The following table holds calculated values of the mean nearest-neighbour distance, minimum direct gap and surface energy for 13 films that contain gallium. The calculations were done with PBE in VASP.

| crystal | crystal structure | film | mean nearest-neighbour distance (Å) | minimum direct gap (eV) | surface energy (J/m²) |
|---|---|---|---|---|---|
| AlGaO3(11-20) | R3c | 7.4 Å | 1.86 | 2.145 | 1.53 |
| Ga3AlN4(010) | Cm | 6.4 Å | 1.87 | 1.944 | 1.75 |
| GaIn2AsP2(100) | Imm2 | 4.2 Å | 2.42 | 1.859 | 0.44 |
| GaAlP2(010) | Pmc2_1 | 6.7 Å | 2.32 | 1.855 | 0.61 |
| AlGa5P6(010) | Cm | 11.7 Å | 2.36 | 1.679 | 0.73 |
| Al2GaInN4(010) | Cm | 6.5 Å | 1.88 | 1.552 | 1.62 |
| Al5GaAs4P2(010) | Cm | 18.0 Å | 2.41 | 1.493 | 0.80 |
| Ga5Sb3As2(11-20) | R3m | 4.3 Å | 2.54 | 1.396 | 0.35 |
| Al3GaSb4(11-20) | R3m | 8.8 Å | 2.68 | 1.171 | 0.50 |
| Ga3SbAsP(010) | Cm | 8.2 Å | 2.44 | 1.137 | 0.52 |
| AlGaInAs3(010) | Cm | 6.2 Å | 2.51 | 0.917 | 0.59 |
| Ga6As5P(010) | Cm | 6.1 Å | 2.44 | 0.766 | 0.61 |
| AlGaIn2Sb4(11-20) | R3m | 11.4 Å | 2.75 | 0.551 | 0.38 |

The minimum direct gap and the mean nearest-neighbour distance broadly run in opposite directions: the crystals with a larger minimum direct gap mostly have a smaller mean nearest-neighbour distance. Against this tendency, GaIn2AsP2(100) has a larger minimum direct gap than Al2GaInN4(010) (1.859 eV against 1.552 eV) and still a larger mean nearest-neighbour distance (2.42 Å against 1.88 Å). The minimum direct gap ranges from 0.551 eV for AlGaIn2Sb4(11-20) to 2.145 eV for AlGaO3(11-20).